Table of maximum gap near the Fermi level, defect formation energy and outward shift of the neighbours for magnesium vacancies

The following table collects the calculated maximum gap near the Fermi level, defect formation energy and outward shift of the neighbours of 15 magnesium vacancies. The calculations were carried out in VASP 6.6.1 at the r2SCAN level.

```json
[
  {"crystal": "MgZn4O5", "crystal structure": "R-3m", "defect": "Mg vacancy, cell of 39 atoms", "max. gap near the Fermi level (eV)": 2.1, "defect formation energy (eV)": 7.687, "mean outward shift of neighbours (Å)": 0.1},
  {"crystal": "Mg3Al2O6", "crystal structure": "R3m", "defect": "Mg vacancy (site 2 of 3), cell of 43 atoms", "max. gap near the Fermi level (eV)": 3.4, "defect formation energy (eV)": 8.837, "mean outward shift of neighbours (Å)": 0.2},
  {"crystal": "Mg3Te2Se", "crystal structure": "I-4m2", "defect": "Mg vacancy (next to 4 Te), cell of 29 atoms", "max. gap near the Fermi level (eV)": 2.1, "defect formation energy (eV)": 4.324, "mean outward shift of neighbours (Å)": -0.2},
  {"crystal": "MgZn2O3", "crystal structure": "P-3m1", "defect": "Mg vacancy, cell of 23 atoms", "max. gap near the Fermi level (eV)": 2.3, "defect formation energy (eV)": 7.661, "mean outward shift of neighbours (Å)": 0.1},
  {"crystal": "Mg6SbAs3", "crystal structure": "Cm", "defect": "Mg vacancy (site 6 of 6), cell of 29 atoms", "max. gap near the Fermi level (eV)": 1.2, "defect formation energy (eV)": 2.421, "mean outward shift of neighbours (Å)": 0.1},
  {"crystal": "MgO2", "crystal structure": "Pa-3", "defect": "Mg vacancy, cell of 23 atoms", "max. gap near the Fermi level (eV)": 3.9, "defect formation energy (eV)": 8.930, "mean outward shift of neighbours (Å)": 0.1},
  {"crystal": "Mg2ZnCdS4", "crystal structure": "R3m", "defect": "Mg vacancy (site 2 of 2), cell of 31 atoms", "max. gap near the Fermi level (eV)": 2.2, "defect formation energy (eV)": 6.196, "mean outward shift of neighbours (Å)": 0.1},
  {"crystal": "MgCN2", "crystal structure": "R-3m", "defect": "Mg vacancy, cell of 31 atoms", "max. gap near the Fermi level (eV)": 4.1, "defect formation energy (eV)": 7.332, "mean outward shift of neighbours (Å)": 0.2},
  {"crystal": "MgSc2S4", "crystal structure": "spinel", "defect": "Mg vacancy, cell of 27 atoms", "max. gap near the Fermi level (eV)": 2.1, "defect formation energy (eV)": 6.035, "mean outward shift of neighbours (Å)": 0.0},
  {"crystal": "Mg2SeS", "crystal structure": "R3m", "defect": "Mg vacancy (next to 3 S and 1 Se), cell of 31 atoms", "max. gap near the Fermi level (eV)": 2.7, "defect formation energy (eV)": 6.131, "mean outward shift of neighbours (Å)": 0.2},
  {"crystal": "CaMg3H8", "crystal structure": "Immm", "defect": "Mg vacancy (site 2 of 2), cell of 23 atoms", "max. gap near the Fermi level (eV)": 2.3, "defect formation energy (eV)": 3.363, "mean outward shift of neighbours (Å)": -0.1},
  {"crystal": "Mg3CdF8", "crystal structure": "P2/m", "defect": "Mg vacancy (site 2 of 2), cell of 23 atoms", "max. gap near the Fermi level (eV)": 5.2, "defect formation energy (eV)": 14.029, "mean outward shift of neighbours (Å)": 0.2},
  {"crystal": "MgCdS2", "crystal structure": "R-3m", "defect": "Mg vacancy, cell of 27 atoms", "max. gap near the Fermi level (eV)": 2.2, "defect formation energy (eV)": 5.469, "mean outward shift of neighbours (Å)": 0.1},
  {"crystal": "Mg3ZnO4", "crystal structure": "Cmmm", "defect": "Mg vacancy (site 1 of 2), cell of 31 atoms", "max. gap near the Fermi level (eV)": 3.8, "defect formation energy (eV)": 7.877, "mean outward shift of neighbours (Å)": 0.1},
  {"crystal": "MgO", "crystal structure": "rock salt", "defect": "Mg vacancy, cell of 53 atoms", "max. gap near the Fermi level (eV)": 5.6, "defect formation energy (eV)": 9.216, "mean outward shift of neighbours (Å)": 0.1}
]
```

Crystals with a higher defect formation energy tend to have a larger maximum gap near the Fermi level as well. Of the Mg vacancy in MgZn4O5 and the Mg vacancy in CaMg3H8, it is the Mg vacancy in MgZn4O5 that has the higher defect formation energy (7.687 eV, against 3.363 eV for the Mg vacancy in CaMg3H8). Its maximum gap near the Fermi level, however, is smaller: 2.1 eV against 2.3 eV. Of all crystals listed, the Mg vacancy in Mg3CdF8 has the highest defect formation energy (14.029 eV) and the Mg vacancy in Mg6SbAs3 the lowest (2.421 eV).

The energies listed are those of neutral defects, referred to the pure elements for the atoms added or removed.